**Calculated volume per atom, density and Poisson's ratio of crystals of two elements**

This table contains volume per atom, density and Poisson's ratio of 12 crystals of two elements. The values come from HSE06 calculations run in the unnamed code.

| crystal | volume per atom (Å³) | density (g/cm³) | Poisson's ratio |
|---|---|---|---|
| PtSb (NiAs type) | 20.605 | 12.77 | 0.4012 |
| HfN (rock salt) | 11.553 | 13.83 | 0.2500 |
| YS (rock salt) | 20.831 | 4.82 | 0.3098 |
| ThBi (NiAs type) | 34.660 | 10.56 | 0.3196 |
| WMo (CsCl type) | 15.614 | 14.88 | 0.2825 |
| SnO2 (fluorite) | 10.717 | 7.78 | 0.3730 |
| CeO2 (fluorite) | 13.082 | 7.28 | 0.3244 |
| CoSi2 (fluorite) | 12.381 | 5.15 | 0.3422 |
| CoGe2 (fluorite) | 14.438 | 7.83 | 0.4059 |
| Al2Co (antifluorite) | 14.558 | 4.29 | 0.3217 |
| MgS (zinc blende) | 22.700 | 2.06 | 0.3414 |
| ZnS (rock salt) | 16.366 | 4.94 | 0.2671 |

Sorting the entries by volume per atom does not produce any clear trend in Poisson's ratio. The highest Poisson's ratio in the table belongs to CoGe2 (0.4059), the lowest to HfN (0.2500).